Crystals of three elements: minimum direct gap, mean nearest-neighbour distance and maximum zone-centre phonon frequency without LO shift from calculation

Using GPAW 26.7.0, the minimum direct gap, mean nearest-neighbour distance and maximum zone-centre phonon frequency without LO shift of the 13 crystals of three elements collected in this table were computed with r2SCAN+D3(BJ).

```
crystal,minimum direct gap (eV),mean nearest-neighbour distance (Å),"max. phonon at Γ, no LO shift (cm⁻¹)"
ZrPbBr6 (P312),2.927,2.6846,214.40
Na4SeS (P4/mmm),2.888,2.8362,251.64
Al2SeS (P-6m2),2.720,2.3771,486.95
Al2AsP (R3m),2.623,2.3862,428.29
SnPbBr6 (P312),2.100,2.6811,203.84
Ga2SeS (P-6m2),1.653,2.3966,359.49
TiPbBr6 (P312),1.635,2.5812,241.50
GePbBr6 (P312),1.522,2.5645,215.48
HfSnSe4 (P-3m1),1.365,2.6872,263.53
GePBr (P6_3mc),1.145,2.5175,363.49
GeSn2Se6 (P-31m),1.033,2.6040,268.90
KCuTe (P4/nmm),1.032,2.9316,154.68
Ga4Te3Se (Pm),0.892,2.5153,297.37
```

- In most cases, a higher maximum zone-centre phonon frequency without LO shift goes together with a smaller mean nearest-neighbour distance.
- An exception is Na4SeS: its maximum zone-centre phonon frequency without LO shift (251.64 cm⁻¹) is higher than that of SnPbBr6 (203.84 cm⁻¹), yet its mean nearest-neighbour distance, 2.8362 Å, is larger than that of SnPbBr6 (2.6811 Å).
- The 3 crystals that contain sulfur have a mean maximum zone-centre phonon frequency without LO shift of 366.03 cm⁻¹, compared with 265.15 cm⁻¹ for the rest.
- At the upper end of the range of maximum zone-centre phonon frequency without LO shift lies Al2SeS with 486.95 cm⁻¹, and at the lower end KCuTe with 154.68 cm⁻¹.